# Computed band gap, volume per atom and formation energy of crystals that contain gallium

We calculated the band gap, volume per atom and formation energy of 7 crystals that contain gallium with PBE, using the unnamed plane-wave code, and collected the results in the table below.

<table>
<tr><th>crystal</th><th>band gap (eV)</th><th>volume per atom (Å³)</th><th>formation energy (eV/atom)</th></tr>
<tr><td>YGa2N3 (P3m1)</td><td>1.228</td><td>13.89</td><td>-0.6081</td></tr>
<tr><td>Al2Ga2AsN3 (Cm)</td><td>0.000</td><td>13.81</td><td>-0.4436</td></tr>
<tr><td>Mn3GaN (Pm-3m)</td><td>0.000</td><td>10.71</td><td>-0.3091</td></tr>
<tr><td>Zn2Al3GaO8 (Cm)</td><td>2.223</td><td>10.28</td><td>-2.2669</td></tr>
<tr><td>Y2AlGaN4 (P3m1)</td><td>1.175</td><td>14.81</td><td>-0.9888</td></tr>
<tr><td>Ga3InP4 (P-43m)</td><td>1.047</td><td>22.19</td><td>-0.3638</td></tr>
<tr><td>Ga4In3Sb4As3 (R3m)</td><td>0.000</td><td>29.90</td><td>-0.1789</td></tr>
</table>

Across the table, the formation energy mostly decreased where the band gap increased. Against this tendency, the band gap of YGa2N3 (1.228 eV) exceeded that of Y2AlGaN4 (1.175 eV), while the formation energy of YGa2N3, at -0.6081 eV/atom, was higher than that of Y2AlGaN4, at -0.9888 eV/atom. As is typical for PBE, the calculated volumes were expected to be slightly too large and the densities correspondingly slightly too low.